Below are 7 crystals of space group P4/mmm with their density of states near the Fermi level and mean nearest-neighbour distance. All values come from LAK calculations run in VASP.

| crystal | DOS within 0.2 eV of the Fermi level (states/eV per atom) | mean nearest-neighbour distance (Å) |
|---|---|---|
| CrMoO6 | 0.4 | 1.8400 |
| LiTiO2 | 0.3 | 1.9942 |
| LaTi2BiO6 | 0.7 | 2.1533 |
| HfTiN2 | 0.4 | 2.2137 |
| FeNiSi4 | 0.4 | 2.3175 |
| NiIrSi4 | 0.2 | 2.3796 |
| Ta2VMo3 | 0.8 | 2.7679 |

The density of states near the Fermi level varies without a clear pattern when the crystals are ordered by mean nearest-neighbour distance.